A look at the effective hole masses of crystals that contain antimony

For this comparison I took 14 crystals that contain antimony and calculated their effective hole masses with LAK, using VASP 6.6.1. The structures themselves come from an earlier relaxation with PBEsol. The mean atomic mass is not a result of the calculations. I read it off the formula.

| crystal | structure | mean atomic mass (u) | hole mass (mₑ) |
|---|---|---|---|
| Al6SbAs2P3 | C2 | 43.9 | 0.326 |
| Li6Sb2Se3S3 | P1 | 44.2 | 0.993 |
| Al5SbAs2P2 | R3m | 46.8 | 0.296 |
| Li3SbSe3 | R-3 | 54.2 | 0.976 |
| TaSbO5 | Pmc2_1 | 54.7 | 2.118 |
| Ga6SbAsP4 | Pm | 61.6 | 0.229 |
| Cs3Sb2Cl9 | P321 | 68.7 | 0.828 |
| AlGa2SbAs2 | Imm2 | 73.0 | 0.173 |
| AlGaSbAs | Pm | 73.3 | 0.174 |
| AlGa2Sb2As | Imm2 | 80.8 | 0.140 |
| Al4BiSb3 | Cm | 85.3 | 0.198 |
| AlGa4Sb5 | I-4 | 91.5 | 0.115 |
| Au6SbAsS6 | R3 | 112.2 | 0.695 |
| BiSbTe2Se | Cm | 133.0 | 0.075 |

I see a general tendency for the effective hole mass to be smaller when the mean atomic mass is higher. It is a tendency, not a law. The rule does not hold for Au6SbAsS6 compared with AlGa2SbAs2. Its mean atomic mass is higher (112.2 u versus 73.0 u), but its effective hole mass is larger (0.695 mₑ versus 0.173 mₑ). The 7 crystals that contain aluminium average 0.203 mₑ in effective hole mass. The remaining ones average 0.845 mₑ.